Crystals that contain oxygen: band gaps

SIESTA calculations with PBE+U gave the band gaps of the 12 crystals that contain oxygen in the table. All crystal structures had been relaxed with PBE before these calculations. Mean atomic masses come from the chemical formulas, not from the calculations.

```
crystal    structure  band gap (eV)  mean atomic mass (u)
Sr2TiSnO6     P4/mbm          2.356                    44
HfTi3O8         Cmmm          2.224                    38
LuYAl2O6        Imm2          4.510                    41
MgCO3           R-3c          4.957                    17
TiO2        P4_2/mnm          2.134                    27
YScAl2O6        Imm2          3.812                    28
Si2SnO6         C222          3.231                    30
AlInCu2O4      P-3m1          0.758                    42
SrTiO3        I4/mcm          2.249                    37
MgTi2ZnO6         R3          3.655                    28
LiMnAsO4        Pnma          1.737                    29
HfSiO4          Fmmm          4.548                    45
```

No pattern connecting band gap and mean atomic mass emerges from this table. The band gap ranges from 0.758 eV for AlInCu2O4 to 4.957 eV for MgCO3.